The following values of minimum direct gap, electron affinity and mean nearest-neighbour distance were computed for 7 films that contain copper. All calculations were performed with LDA in GPAW 26.7.0.

| crystal | crystal structure | film | minimum direct gap (eV) | electron affinity (eV) | mean nearest-neighbour distance (Å) |
|---|---|---|---|---|---|
| CuPN2(110) | I-42d | 9.3 Å | 1.8 | 4.32 | 1.706 |
| GaCuSe2(110) | I-42d | 3.9 Å | 1.8 | 3.92 | 2.324 |
| BaCuP(11-20) | P6_3/mmc | 4.1 Å | 0.8 | 2.27 | 2.466 |
| CuBiSeO(100) | P4/nmm | 3.9 Å | 0.5 | 3.62 | 2.196 |
| GaCu2BSe4(100) | I-4 | 10.7 Å | 0.4 | 5.27 | 2.146 |
| CuAsS(100) | Pnma | 5.6 Å | 0.3 | 4.41 | 2.205 |
| Cu3AgO2(110) | Cmce | 8.7 Å | 0.2 | 5.60 | 1.882 |

On the whole, a larger minimum direct gap is accompanied by a smaller electron affinity, though some exceptions occur. The trend does not hold for CuPN2(110) and CuBiSeO(100): although CuPN2(110) has the larger minimum direct gap of the two (1.8 eV against 0.5 eV), its electron affinity of 4.32 eV is larger than the 3.62 eV of CuBiSeO(100).